# Crystals that contain chlorine: formation energy, band gap and mean nearest-neighbour distance

Here we have calculated the formation energy, band gap and mean nearest-neighbour distance for 8 crystals that contain chlorine, using vdW-DF-cx as the method and SIESTA as the program, and collected the results in a table.

| crystal | structure | formation energy (eV/atom) | band gap (eV) | mean nearest-neighbour distance (Å) |
|---|---|---|---|---|
| AlCl3 | ReO3 type | -1.578 | 0.515 | 2.33 |
| KHgCl3 | cubic perovskite | -1.588 | 0.000 | 2.82 |
| CsRb3Cl4 | Im-3m | -2.396 | 5.373 | 3.39 |
| PdCl2 | R-3m | -0.475 | 0.000 | 2.51 |
| Cd2I3Cl | R-3m | -1.065 | 1.897 | 2.87 |
| Cu4BN2Cl | P4/mmm | 0.053 | 0.000 | 1.88 |
| ZrHfCl8 | P-1 | -2.121 | 3.498 | 2.38 |
| SnCl2 | fluorite | -1.377 | 2.627 | 2.97 |

Reading down the column, we find that the formation energy is highest for Cu4BN2Cl, at 0.053 eV/atom, and lowest for CsRb3Cl4, at -2.396 eV/atom. In most cases, the crystal with the larger band gap of a pair is also the one whose formation energy is lower, so one property tends to fall as the other rises. We should not expect the rule to hold for every pair. For Cd2I3Cl and KHgCl3, the band gap values are 1.897 eV and 0.000 eV, so Cd2I3Cl has the larger one, but the formation energy values are -1.065 eV/atom and -1.588 eV/atom, and the formation energy of Cd2I3Cl is higher.